**Crystals of space group P3m1 compared by density of states at the Fermi level and formation energy**

Using r2SCAN as implemented in VASP, we obtain the density of states at the Fermi level and formation energy of 6 crystals of space group P3m1, shown in the table.

| crystal | DOS at the Fermi level (states/eV per atom) | formation energy (eV/atom) |
|---|---|---|
| TaWC2 | 0.56 | 0.218 |
| WMoC2 | 0.28 | 0.387 |
| In2CO | 0.18 | -0.238 |
| AlGaAsN | 0.12 | -0.366 |
| Ga2CO | 0.12 | -0.593 |
| Ga2SbP | 0.02 | -0.273 |

The highest density of states at the Fermi level belongs to TaWC2, with 0.56 states/eV per atom. At the other end, the density of states at the Fermi level of Ga2SbP is lowest, with 0.02 states/eV per atom. The data show a broad trend in which the density of states at the Fermi level is higher where the formation energy is higher. The tendency does not hold for Ga2SbP and Ga2CO. With a formation energy of -0.273 eV/atom, Ga2SbP exceeds Ga2CO (-0.593 eV/atom) in this respect, but its density of states at the Fermi level of 0.02 states/eV per atom is lower than that of Ga2CO, which is 0.12 states/eV per atom. The 3 crystals that contain gallium have a mean density of states at the Fermi level of 0.09 states/eV per atom, and the others one of 0.34 states/eV per atom.